A table of band gap, electron affinity and ionisation energy for films with (11-20) faces that contain germanium

Using CP2K with LDA, I calculated the band gap, electron affinity and ionisation energy of 8 films with (11-20) faces that contain germanium, and these are the values. I used structures that had been relaxed beforehand with PBE.

\begin{tabular}{lrrrrr}
\hline
crystal & crystal structure & film & band gap (eV) & electron affinity (eV) & ionisation energy (eV) \\
\hline
Ge(11-20) & R-3 & 12.5 Å, H-capped & 0.25 & 3.790 & 4.0 \\
Si2Ge3Sn(11-20) & P3m1 & 8.2 Å, H-capped & 1.02 & 3.378 & 4.4 \\
SiGe(11-20) & P3m1 & 8.0 Å, H-capped & 1.22 & 3.219 & 4.4 \\
SiGe2Sn(11-20) & R3m & 8.4 Å, H-capped & 0.95 & 3.493 & 4.4 \\
Si3GeSn2(11-20) & P3m1 & 6.3 Å, H-capped & 1.37 & 3.343 & 4.7 \\
Ge2Sn(11-20) & P-3m1 & 4.3 Å, H-capped & 1.58 & 3.243 & 4.8 \\
Si3Ge2Sn(11-20) & P3m1 & 4.1 Å, H-capped & 2.06 & 2.917 & 5.0 \\
CdGeN2(11-20) & R3m & 5.0 Å & 0.28 & 5.260 & 5.5 \\
\hline
\end{tabular}

At the top of the range in electron affinity is CdGeN2(11-20) with 5.260 eV, at the bottom Si3Ge2Sn(11-20) with 2.917 eV. Broadly, the electron affinity falls as the band gap rises across the table, though not in every case. An exception to this tendency: Si3GeSn2(11-20) has a band gap of 1.37 eV, above the 1.22 eV of SiGe(11-20), but its electron affinity (3.343 eV) is larger than that of SiGe(11-20) (3.219 eV). Taking the 5 crystals that contain silicon separately, I get a mean electron affinity of 3.270 eV. The other crystals average 4.098 eV.